Below are mean nearest-neighbour distance, maximum zone-centre phonon frequency without LO shift, density of states near the Fermi level and minimum optical phonon frequency of 17 crystals of two elements. All values were calculated in the unnamed plane-wave code with PBEsol.

<table>
<tr><th>crystal</th><th>structure</th><th>mean nearest-neighbour distance (Å)</th><th>max. phonon at Γ, no LO shift (cm⁻¹)</th><th>DOS within 0.2 eV of the Fermi level (states/eV per atom)</th><th>min. optical phonon at Γ (cm⁻¹)</th></tr>
<tr><td>MnCu2</td><td>Immm</td><td>2.5253</td><td>252.7</td><td>0.4</td><td>185.2</td></tr>
<tr><td>ScAu2</td><td>cubic Laves</td><td>2.8729</td><td>239.6</td><td>1.4</td><td>−53.4</td></tr>
<tr><td>Zn3Ga2</td><td>R-3m</td><td>2.6153</td><td>188.5</td><td>0.4</td><td>55.4</td></tr>
<tr><td>Ti5Ni3</td><td>P4/mmm</td><td>2.5793</td><td>303.5</td><td>1.1</td><td>80.7</td></tr>
<tr><td>Ta3W2</td><td>Fmmm</td><td>2.7385</td><td>194.4</td><td>0.8</td><td>70.1</td></tr>
<tr><td>In2Ru</td><td>Fddd</td><td>2.7763</td><td>225.8</td><td>0.1</td><td>42.3</td></tr>
<tr><td>Ag3Sb</td><td>Pmm2</td><td>2.9010</td><td>154.7</td><td>0.3</td><td>59.4</td></tr>
<tr><td>NbW2</td><td>CdI2 type</td><td>2.7556</td><td>240.4</td><td>0.4</td><td>156.4</td></tr>
<tr><td>TiW</td><td>Cmmm</td><td>2.7057</td><td>239.8</td><td>1.3</td><td>153.8</td></tr>
<tr><td>InGe</td><td>I-4m2</td><td>2.8192</td><td>153.0</td><td>0.5</td><td>23.0</td></tr>
<tr><td>V7Cu</td><td>Im-3m</td><td>2.5452</td><td>308.9</td><td>1.3</td><td>130.6</td></tr>
<tr><td>In2O</td><td>Pn-3m</td><td>2.1757</td><td>313.4</td><td>0.5</td><td>−91.7</td></tr>
<tr><td>ThAu2</td><td>P6/mmm</td><td>2.8999</td><td>146.0</td><td>0.6</td><td>65.9</td></tr>
<tr><td>CuS</td><td>NiAs type</td><td>2.4278</td><td>273.6</td><td>0.7</td><td>89.5</td></tr>
<tr><td>Al7Ni</td><td>I4/mmm</td><td>2.6959</td><td>365.3</td><td>0.3</td><td>79.0</td></tr>
<tr><td>TiNi3</td><td>Cu3Au type</td><td>2.5163</td><td>280.1</td><td>0.5</td><td>206.4</td></tr>
<tr><td>Ta6Nb</td><td>R-3</td><td>2.8277</td><td>167.7</td><td>1.4</td><td>85.7</td></tr>
</table>

Al7Ni has the highest maximum zone-centre phonon frequency without LO shift (365.3 cm⁻¹), ThAu2 the lowest maximum zone-centre phonon frequency without LO shift (146.0 cm⁻¹). On the whole, the mean nearest-neighbour distance is smaller where the maximum zone-centre phonon frequency without LO shift is higher. Compared with CuS, Al7Ni has the higher maximum zone-centre phonon frequency without LO shift (365.3 cm⁻¹ against 273.6 cm⁻¹), yet its mean nearest-neighbour distance of 2.6959 Å is larger than the 2.4278 Å of CuS. Another exception: NbW2 exceeds Zn3Ga2 in maximum zone-centre phonon frequency without LO shift (240.4 cm⁻¹ against 188.5 cm⁻¹), while its mean nearest-neighbour distance of 2.7556 Å is larger than the 2.6153 Å of Zn3Ga2. The mean maximum zone-centre phonon frequency without LO shift is 316.3 cm⁻¹ among the 3 crystals that contain nickel and 221.3 cm⁻¹ among the others. In the table, a negative value stands for an imaginary frequency. Such a frequency shows that the structure is unstable in the given form.